## Sheets that contain tellurium: minimum direct gap and ionisation energy

The table holds calculated minimum direct gap and ionisation energy. It covers 10 sheets that contain tellurium. The calculations used PBE+D3 in VASP. Before these calculations, the structures were relaxed with PBE+D3(BJ).

| crystal | form | minimum direct gap (eV) | ionisation energy (eV) |
|---|---|---|---|
| BiSbTe2Se | 3 layers | 0.32 | 4.8 |
| Sb2Te3 | 2 layers | 0.41 | 4.6 |
| Bi2Te2Se | parallel, Te over Se | 0.56 | 5.1 |
| InTe | single layer | 1.72 | 5.5 |
| BiSb3Te4Se2 | 2 layers | 0.46 | 4.8 |
| GaTe | 2 layers | 1.33 | 4.9 |
| Bi3SbTe6 | single layer | 1.17 | 5.2 |
| Bi2Te3 | 3 layers | 0.46 | 4.9 |
| Bi4Te3S3 | single layer | 0.77 | 5.5 |
| BiSbTe3 | single layer | 1.04 | 5.1 |

In most cases a larger minimum direct gap goes with a higher ionisation energy. This is a tendency, not a law. Not every pair fits. For GaTe the minimum direct gap is 1.33 eV and the ionisation energy is 4.9 eV. For Bi4Te3S3 they are 0.77 eV and 5.5 eV. The ionisation energy of GaTe is lower, although its minimum direct gap is larger. The mean minimum direct gap is 0.45 eV for the 3 crystals that contain selenium, and 0.99 eV for the rest.